Calculated surface energy and mean nearest-neighbour distance for films with (0001) faces

We calculated the surface energy and mean nearest-neighbour distance of 11 films with (0001) faces with SevenNet-0, using SevenNet 0.13.0, and collect the values below.

<table>
<tr><th>crystal</th><th>crystal structure</th><th>film</th><th>surface energy (J/m²)</th><th>mean nearest-neighbour distance (Å)</th></tr>
<tr><td>LiHg3(0001)</td><td>P6_3/mmc</td><td>4.8 Å</td><td>0.163</td><td>2.99</td></tr>
<tr><td>Ti3Zn2O8(0001)</td><td>R-3m</td><td>9.4 Å</td><td>0.261</td><td>1.95</td></tr>
<tr><td>ZnSnO3(0001)</td><td>R-3</td><td>4.8 Å</td><td>0.322</td><td>1.95</td></tr>
<tr><td>La2O3(0001)</td><td>P-3m1</td><td>6.2 Å</td><td>0.667</td><td>2.42</td></tr>
<tr><td>Au(0001)</td><td>hcp</td><td>21.9 Å</td><td>0.692</td><td>2.94</td></tr>
<tr><td>TaGe2(0001)</td><td>P6_222</td><td>4.5 Å</td><td>1.088</td><td>2.68</td></tr>
<tr><td>Al3Pd2(0001)</td><td>P-3m1</td><td>20.9 Å</td><td>1.230</td><td>2.55</td></tr>
<tr><td>FeCo2(0001)</td><td>P-3m1</td><td>18.2 Å</td><td>1.275</td><td>2.38</td></tr>
<tr><td>Cu(0001)</td><td>hcp</td><td>10.3 Å</td><td>1.304</td><td>2.56</td></tr>
<tr><td>CrSi2(0001)</td><td>P6_422</td><td>10.6 Å</td><td>1.520</td><td>2.43</td></tr>
<tr><td>Ru3Re(0001)</td><td>P6_3/mmc</td><td>4.3 Å</td><td>2.222</td><td>2.58</td></tr>
</table>

Across the table, the surface energy and the mean nearest-neighbour distance vary without a clear connection.